Table of effective electron mass and volume per atom for crystals of space group P3m1

Each row is one of 7 crystals of space group P3m1. The columns give the effective electron mass and volume per atom. These are calculated values, obtained with r2SCAN in VASP.

```json
[
  {"crystal": "Ca2AsI", "electron mass (mₑ)": 0.8, "volume per atom (Å³)": 34.544},
  {"crystal": "Al5GaAs6", "electron mass (mₑ)": 0.3, "volume per atom (Å³)": 22.855},
  {"crystal": "Mg3ZnS4", "electron mass (mₑ)": 0.3, "volume per atom (Å³)": 21.827},
  {"crystal": "Cd4Te2SeS", "electron mass (mₑ)": 0.1, "volume per atom (Å³)": 31.078},
  {"crystal": "Ga3AlN4", "electron mass (mₑ)": 0.2, "volume per atom (Å³)": 11.177},
  {"crystal": "NaAgF2", "electron mass (mₑ)": 0.7, "volume per atom (Å³)": 13.224},
  {"crystal": "ZnCdTe2", "electron mass (mₑ)": 0.1, "volume per atom (Å³)": 31.907}
]
```

Knowing the volume per atom of a crystal here does not help predict its effective electron mass. The volume per atom is largest for Ca2AsI and smallest for Ga3AlN4. The values are 34.544 Å³ and 11.177 Å³.